### Calculated density and volume per atom, elemental crystals

Below are density and volume per atom for 9 elemental crystals. All numbers come from our own RPBE calculations in VASP.

| crystal | density (g/cm³) | volume per atom (Å³) |
|---|---|---|
| Tl (Pm-3n) | 10.0 | 33.91 |
| Cd (Pm-3m) | 6.5 | 28.52 |
| Bi (hcp) | 10.7 | 32.51 |
| Ta (hcp) | 15.8 | 19.06 |
| Au (P6_3/mmc) | 17.7 | 18.49 |
| Se (Pm-3m) | 5.6 | 23.42 |
| W (fcc) | 18.3 | 16.66 |
| Ru (hcp) | 12.0 | 13.97 |
| Os (bcc) | 21.2 | 14.93 |

The volume per atom spans from 13.97 Å³ for Ru to 33.91 Å³ for Tl. We see a general tendency for a larger volume per atom to go with a lower density. Not every pair follows the pattern. For Tl and Se, the volumes per atom are 33.91 Å³ and 23.42 Å³, so Tl has the larger volume per atom, yet the densities are 10.0 g/cm³ and 5.6 g/cm³, and the density of Tl is the higher one. The heavier atoms explain why Tl is denser than Se despite its larger volume per atom. The mean atomic mass is 204 u for Tl and 79 u for Se, and density equals mean atomic mass over volume per atom.